**Calculated maximum instantaneous d-shell moment, maximum lasting d-shell moment and quasiparticle mass enhancement of crystals that contain scandium**

For 18 crystals that contain scandium, the maximum instantaneous d-shell moment, maximum lasting d-shell moment and quasiparticle mass enhancement given in the table were obtained from PBEsol+DMFT calculations performed with w2dynamics 1.1.5 on the bands of Quantum ESPRESSO 7.5. The geometries were taken from earlier relaxations performed with r2SCAN. The calculations assume a paramagnet at 600 K.

```
crystal,structure,max. instantaneous moment of a d shell (μB),max. lasting moment of a d shell (μB),mass enhancement
ScNiO3,R-3c,1.366,0.636,2.712
ScFeCo,Imma,2.147,1.331,2.448
ScVN2,R-3m,1.793,0.501,1.606
ScCo,CsCl type,1.404,0.187,1.450
ScTi5,P-62m,1.687,0.165,1.205
ScTi,Pmma,1.712,0.273,1.178
Sc2Ga4FeGe2,I4/mmm,1.680,0.242,1.145
ScTiN2,R-3m,1.382,0.085,1.131
Sc2TiN3,P-3m1,1.370,0.089,1.118
ScRuGe,P-62m,1.464,0.090,1.107
Sc2Al4FeGe2,I4/mmm,1.600,0.180,1.107
Sc7Ti,P-6m2,1.780,0.545,1.090
ScRhGe,P-62m,1.204,0.025,1.055
Sc3Al3Ga2Ru,P-62m,1.421,0.050,1.029
Sc3Al3Ga2Ni,P-62m,0.990,0.000,1.023
ScNbC2,R-3m,1.627,0.057,1.014
ScPdSi,P-62m,0.778,0.020,1.012
ScInPdPt,F-43m,0.697,0.000,1.006
```

Across the table, the maximum lasting d-shell moment generally follows the maximum instantaneous d-shell moment: where the maximum instantaneous d-shell moment is larger, the maximum lasting d-shell moment is usually larger too. This trend does not hold for every pair, however. Of ScTi5 and ScNiO3, ScTi5 has the larger maximum instantaneous d-shell moment (1.687 μB against 1.366 μB), yet its maximum lasting d-shell moment (0.165 μB) is smaller than that of ScNiO3 (0.636 μB). Another case of this kind is ScNbC2, whose maximum instantaneous d-shell moment of 1.627 μB exceeds the 1.404 μB of ScCo, yet whose maximum lasting d-shell moment of 0.057 μB is smaller than the corresponding 0.187 μB.

These calculations do not establish that all of the crystals can be made. Some of them exist only on paper.